### Calculated substitution energy and density of states near the Fermi level for nickel-doped crystals

Listed are 13 nickel-doped crystals with their substitution energy and density of states near the Fermi level, as calculated in GPAW with PBEsol.

```
crystal	crystal structure	defect	substitution energy (eV)	DOS within 0.4 eV of the Fermi level (states/eV per atom)
Au	hcp	Ni-doped, cell of 36 atoms	0.44	0.393
WSi2	I4/mmm	Ni-doped, cell of 27 atoms	1.42	0.322
Fe	bcc	Ni-doped, cell of 32 atoms	0.32	0.975
AgAuSb	P4/nmm	Ni-doped, cell of 24 atoms	0.14	0.347
Al4CuIr	I422	Ni-doped, cell of 24 atoms	0.58	0.389
Hg4Pt	Im-3m	Ni-doped, cell of 25 atoms	0.56	0.216
In	I4/mmm	Ni-doped, cell of 32 atoms	0.64	0.457
HfCo2Si2	I4/mmm	Ni-doped, cell of 25 atoms	0.11	0.567
Al7Co	P-1	Ni-doped, cell of 32 atoms	-0.18	0.442
TiCoMo	Ima2	Ni-doped, cell of 24 atoms	-0.01	1.067
V3Co	Pm-3n	Ni-doped, cell of 32 atoms	0.19	1.010
TaSi2	P6_422	Ni-doped, cell of 27 atoms	0.78	0.322
Li4RhH4	I4/m	Ni-doped, cell of 36 atoms	0.97	0.144
```

The highest substitution energy was found for Ni-doped WSi2, at 1.42 eV. The lowest substitution energy was that of Ni-doped Al7Co, at -0.18 eV. A tendency showed between density of states near the Fermi level and substitution energy: as one rose, the other mostly fell. Against this tendency, Ni-doped In had a higher density of states near the Fermi level than Ni-doped AgAuSb (0.457 states/eV per atom and 0.347 states/eV per atom) but a higher substitution energy (0.64 eV and 0.14 eV). Ni-doped V3Co and Ni-doped Al7Co were a further exception: Ni-doped V3Co had the higher density of states near the Fermi level (1.010 states/eV per atom against 0.442 states/eV per atom), yet its substitution energy was higher than that of Ni-doped Al7Co (0.19 eV against -0.18 eV). Averaged over the 4 crystals that contain cobalt, the substitution energy was 0.03 eV. For the rest it was 0.65 eV. Each defect was neutral, and its energy was calculated for exchange of atoms with the pure elements.